### Table of electron affinity and band gap for films with (11-20) faces

The electron affinity and band gap were calculated for 8 films with (11-20) faces. The method is AM05. The program is Quantum ESPRESSO. All structures had been relaxed with PBE first. That is a different method from the one used here.

```
crystal	crystal structure	film	electron affinity (eV)	band gap (eV)
BeTe(11-20)	wurtzite	16.0 Å	3.0	2.155
GaBPN(11-20)	R3m	9.6 Å	4.2	0.865
NaBiTe2(11-20)	R-3m	9.0 Å	3.6	1.240
CdHg2S3(11-20)	P3m1	8.5 Å	4.7	0.950
InN(11-20)	wurtzite	9.0 Å	4.9	0.386
Si5Ge(11-20)	P3m1	7.8 Å, H-capped	3.4	1.171
GaInSb2(11-20)	R3m	11.4 Å	4.0	0.449
Li2NbBiO6(11-20)	R-3	10.5 Å	6.3	0.799
```

The band gap ranges from 0.386 eV for InN(11-20) to 2.155 eV for BeTe(11-20). The electron affinity and the band gap tend to move in opposite directions. A larger electron affinity mostly goes with a smaller band gap. One exception is CdHg2S3(11-20). It has a larger electron affinity than GaInSb2(11-20) (4.7 eV against 4.0 eV), but a larger band gap (0.950 eV against 0.449 eV).